**Band gap, electron affinity and ionisation energy in a set of films with (11-20) faces**

This brief collects calculated values of band gap, electron affinity and ionisation energy for 9 films with (11-20) faces. All calculations were done with HSE06@PBE in GPAW 26.7.0. Before these calculations, all structures were relaxed with PBEsol.

```
crystal,crystal structure,film,band gap (eV),electron affinity (eV),ionisation energy (eV)
GaInS3(11-20),R3c,6.4 Å,2.040,4.82,6.9
Si3SnC4(11-20),P3m1,8.0 Å,1.024,4.43,5.5
InAlN2(11-20),R3m,8.3 Å,1.898,4.06,6.0
AlSb(11-20),wurtzite,10.9 Å,1.617,3.66,5.3
GaAs(11-20),wurtzite,10.0 Å,1.803,3.65,5.5
Li2TaNbO6(11-20),R-3,7.7 Å,4.705,3.40,8.1
Pb2SeS(11-20),R-3m,8.5 Å,1.726,3.27,5.0
SrZnCdAs2(11-20),P3m1,8.6 Å,1.197,3.09,4.3
LiAlS2(11-20),P3m1,7.5 Å,3.825,3.07,6.9
```

The largest band gap in the table belongs to Li2TaNbO6(11-20), at 4.705 eV, and the smallest to Si3SnC4(11-20), at 1.024 eV. Crystals with a larger band gap tend to have a higher ionisation energy as well. One exception is Pb2SeS(11-20). Its band gap of 1.726 eV is larger than the 1.024 eV of Si3SnC4(11-20), but its ionisation energy, 5.0 eV, is lower than that of Si3SnC4(11-20), 5.5 eV.